The following table covers 15 silicon-doped crystals. It shows their calculated distance to the site's neighbours, change in volume per atom and substitution energy, obtained with PBEsol in GPAW.

```
crystal     crystal structure                                                                defect  mean distance to neighbours (Å)  change in volume (%)  substitution energy (eV)
Ga5BAs6                  Pmm2                                            Si-doped, cell of 24 atoms                            2.386                -0.373                      1.28
SrPd2Ge2               I4/mmm                                            Si-doped, cell of 25 atoms                            2.453                -0.733                     -0.14
Al2CdS4                spinel                                            Si-doped, cell of 28 atoms                            2.433                -0.049                      2.39
Al4GaAs5                 Imm2                                            Si-doped, cell of 30 atoms                            2.422                 0.064                      1.86
GeSeS              I2_12_12_1                                            Si-doped, cell of 36 atoms                            2.215                -0.436                     -0.75
TiAl4Cu                I4/mmm                                            Si-doped, cell of 24 atoms                            2.633                -1.357                     -0.66
AlGa2Sb2As               Imm2                                            Si-doped, cell of 30 atoms                            2.542                 0.214                      1.47
GaAlAs2                  P2/m                                            Si-doped, cell of 32 atoms                            2.415                -0.307                      1.03
NbP                      Imm2  Si-doped, +0.75% biaxial strain in the (100) plane, cell of 36 atoms                            2.564                 0.059                      1.55
Na3P                 P6_3/mmc                                            Si-doped, cell of 24 atoms                            3.115                 2.645                      2.28
Ga3Sb2As                 Imm2                                            Si-doped, cell of 30 atoms                            2.534                 0.225                      1.23
Ge                        R-3                                            Si-doped, cell of 32 atoms                            2.442                -0.502                      0.19
GaCuSe2                 I-42d                                            Si-doped, cell of 32 atoms                            2.441                 0.343                      1.69
B3BiSbAs                 P3m1                                            Si-doped, cell of 24 atoms                            2.104                -0.688                      0.08
GaIn2Te2Se               P3m1                                            Si-doped, cell of 24 atoms                            2.776                -0.322                      0.91
```

Of all the crystals here, Si-doped Al2CdS4 has the highest substitution energy, with 2.39 eV. The lowest substitution energy is found for Si-doped GeSeS, with -0.75 eV. On the whole, a larger change in volume per atom goes with a higher substitution energy in this table. A few crystals may not follow this. Si-doped Ga3Sb2As and Si-doped Al2CdS4 go against this tendency. Si-doped Ga3Sb2As has the larger change in volume per atom of the two (0.225 % and -0.049 %), but its substitution energy of 1.23 eV is lower than that of Si-doped Al2CdS4, which is 2.39 eV. Of the crystals in the table, 3 contain germanium. These have a mean substitution energy of -0.23 eV. The other crystals have a mean of 1.26 eV.